For 10 crystals of space group Fm-3m that contain tin, the net spin moment per atom, lattice parameter a and density given below were computed with VASP 6.6.1 at the PBEsol level.

```
crystal    net moment per atom (μB)   a (Å)  density (g/cm³)
MnNi6Sn                         0.6  7.1995            9.359
Fe3Sn                           1.5  5.9142            9.191
TaRuSn2O6                       0.1  7.9317            8.192
Fe2SnPbO6                       0.6  7.6036            8.062
TaFeSn2O6                       0.5  7.9367            7.575
Ba2RuSnO6                       0.2  8.1467            7.253
SrRu2SnO6                       0.3  7.8237            6.997
SrFe2SnO6                       0.6  7.5648            6.352
Ti3Sn                           0.4  6.5130            6.306
Sr2CrSnO6                       0.2  7.8650            6.034
```

- With some exceptions, the crystals with a larger lattice parameter a show a smaller net spin moment per atom.
- One departure from the trend concerns Fe2SnPbO6 and Ti3Sn: the lattice parameter a of Fe2SnPbO6 is larger (7.6036 Å versus 6.5130 Å), yet its net spin moment per atom (0.6 μB) is larger than that of Ti3Sn (0.4 μB).
- Averaged over the 4 crystals that contain iron, the net spin moment per atom is 0.8 μB. The other crystals average 0.3 μB.
- The largest net spin moment per atom in the table, 1.5 μB, belongs to Fe3Sn, and the smallest, 0.1 μB, to TaRuSn2O6.